Crystals that contain aluminium: calculated Young's modulus, elastic constant C13 and elastic constant C11

For 17 crystals that contain aluminium, the Young's modulus, elastic constant C13 and elastic constant C11 were calculated with PBEsol, using VASP 6.6.1. The results are given in the following table.

| crystal | structure | Young's modulus (GPa) | C13 (GPa) | C11 (GPa) |
|---|---|---|---|---|
| K2AlF5 | P4/mmm | 40.27 | 15.6 | 50.95 |
| AlIn3Sb4 | P-4m2 | 56.46 | 34.5 | 78.03 |
| Al2InSb2As | P3m1 | 71.12 | 29.8 | 96.50 |
| TiAl4Cu | I4/mmm | 111.39 | 54.5 | 99.85 |
| AlGa4Sb2As3 | R3m | 85.37 | 31.3 | 108.22 |
| Al3SbAs2 | I-4m2 | 88.88 | 49.1 | 119.06 |
| Al2TeC | R3m | 83.54 | 33.7 | 134.66 |
| Ti2Al5W | P4/mmm | 179.25 | 82.6 | 184.18 |
| TaAl5 | P6_322 | 170.18 | 80.2 | 185.82 |
| AlInCu2O4 | R-3m | 131.84 | 111.4 | 199.34 |
| Ta2Al5Rh | P4/mmm | 201.77 | 100.0 | 230.30 |
| Nb3AlCu2 | P4/mmm | 181.33 | 128.8 | 279.63 |
| AlGa2InO6 | P-3m1 | 203.02 | 125.4 | 296.57 |
| Al3NiRhIr | P4mm | 235.84 | 183.0 | 307.53 |
| AlB4As4N | R3m | 273.95 | 46.7 | 325.75 |
| Sc2Al3InN6 | P-3m1 | 372.36 | 94.4 | 453.19 |
| Al3InN4 | P4/mmm | 390.12 | 150.2 | 494.50 |

In most cases, a higher elastic constant C13 was accompanied by a higher Young's modulus. An exception to this tendency was AlInCu2O4: its elastic constant C13 was higher than that of AlB4As4N (111.4 GPa against 46.7 GPa), yet its Young's modulus was lower (131.84 GPa against 273.95 GPa). Separating the 4 crystals that contain antimony from the others gave a mean elastic constant C13 of 36.2 GPa for the former and 92.8 GPa for the latter. The highest elastic constant C13 in the table was found for Al3NiRhIr (183.0 GPa), the lowest for K2AlF5 (15.6 GPa).